### Crystals that contain aluminium: estimated Vickers hardness, longitudinal speed of sound, formation energy and Poisson's ratio

We calculated the estimated Vickers hardness, longitudinal speed of sound, formation energy and Poisson's ratio of 7 crystals that contain aluminium with PET-MAD-S 1.6, using UPET 0.3.1, and list them in the table.

```
crystal	structure	estimated Vickers hardness (GPa)	longitudinal speed of sound (km/s)	formation energy (eV/atom)	Poisson's ratio
AlIn2AsN2	Imm2	7	5.43	-0.39	0.3172
AlGa2As2N	P3m1	6	5.45	-0.36	0.2946
Al3GaInSb5	Cm	4	4.15	-0.25	0.2772
Al3GaPN3	P1	13	8.66	-1.00	0.2650
Al6InAs6P	Imm2	6	5.55	-0.59	0.2600
Al2GaSb2As	I-4m2	5	4.66	-0.34	0.2565
Al3GaB2N6	P31m	23	10.64	-1.17	0.2485
```

The longitudinal speed of sound and the formation energy largely run against each other: a higher longitudinal speed of sound usually comes with a lower formation energy. AlGa2As2N and AlIn2AsN2 provide a counterexample. The longitudinal speed of sound of AlGa2As2N is higher (5.45 km/s against 5.43 km/s), but the formation energy of AlGa2As2N is higher (-0.36 eV/atom against -0.39 eV/atom). Of the crystals in the table, Al3GaInSb5 has the highest formation energy, at -0.25 eV/atom, while Al3GaB2N6 has the lowest, at -1.17 eV/atom.